### Table of effective electron mass, lattice parameter a and transverse speed of sound for crystals of space group F-43m

Calculations with LDA in CP2K 2026.2 supplied the effective electron mass, lattice parameter a and transverse speed of sound shown below for 7 crystals of space group F-43m.

```
crystal      electron mass (mₑ)   a (Å)  transverse speed of sound (km/s)
CsRbAgSbCl6                0.35  10.402                              1.81
RbKAlAgF6                  0.64   8.265                              2.01
ZnIn4CdO8                  0.17   9.018                              2.72
ZrSiO4                     0.63   8.187                              2.98
TiSiO4                     3.25   7.841                              3.63
SiGeO4                     0.53   7.595                              4.15
SiCO4                      0.75   6.805                              5.55
```

Of the crystals listed, SiCO4 has the highest transverse speed of sound, at 5.55 km/s, and CsRbAgSbCl6 the lowest, at 1.81 km/s. There is a general tendency for the lattice parameter a to be smaller in crystals with a higher transverse speed of sound. The tendency does not hold for ZnIn4CdO8 and RbKAlAgF6. With a transverse speed of sound of 2.72 km/s, ZnIn4CdO8 exceeds RbKAlAgF6 (2.01 km/s), while its lattice parameter a of 9.018 Å is larger than the 8.265 Å of RbKAlAgF6. Among the entries, 4 crystals contain silicon. Their mean transverse speed of sound is 4.08 km/s, while that of the others is 2.18 km/s.